Point defects in crystals that contain oxygen compared by gap between filled and empty levels and maximum shift of a host atom

The table lists the gap between filled and empty levels and maximum shift of a host atom of 7 point defects in crystals that contain oxygen, calculated with PBEsol in Quantum ESPRESSO.

```
crystal  crystal structure                                             defect  gap between filled and empty levels (eV)  max. shift of a host atom (Å)
Cs2PbO3               Cmcm                  Cs interstitial, cell of 37 atoms                                      0.00                           1.14
ZrTiO4                  Pc                       Zr vacancy, cell of 23 atoms                                      0.00                           1.02
TiSiO4               F-43m                  Ti interstitial, cell of 25 atoms                                      0.16                           0.75
WO3                 P4/ncc                   W interstitial, cell of 33 atoms                                      0.00                           0.45
ScNbO4                P2/c                  Sc interstitial, cell of 25 atoms                                      0.20                           0.45
Ca6PtO8              Fm-3m                   O interstitial, cell of 31 atoms                                      1.69                           0.44
ZrTi3O8                 Cm  Zr-on-Ti antisite (site 3 of 3), cell of 36 atoms                                      2.42                           0.13
```

The smallest maximum shift of a host atom belongs to the Zr-on-Ti antisite in ZrTi3O8 (0.13 Å), the largest maximum shift of a host atom to the Cs interstitial in Cs2PbO3 (1.14 Å). In most cases, a crystal with a larger gap between filled and empty levels shows a smaller maximum shift of a host atom. The tendency does not hold for the Ti interstitial in TiSiO4 and the W interstitial in WO3. Although the Ti interstitial in TiSiO4 has a larger gap between filled and empty levels (0.16 eV against 0.00 eV), its maximum shift of a host atom is larger than that of the W interstitial in WO3 (0.75 Å against 0.45 Å).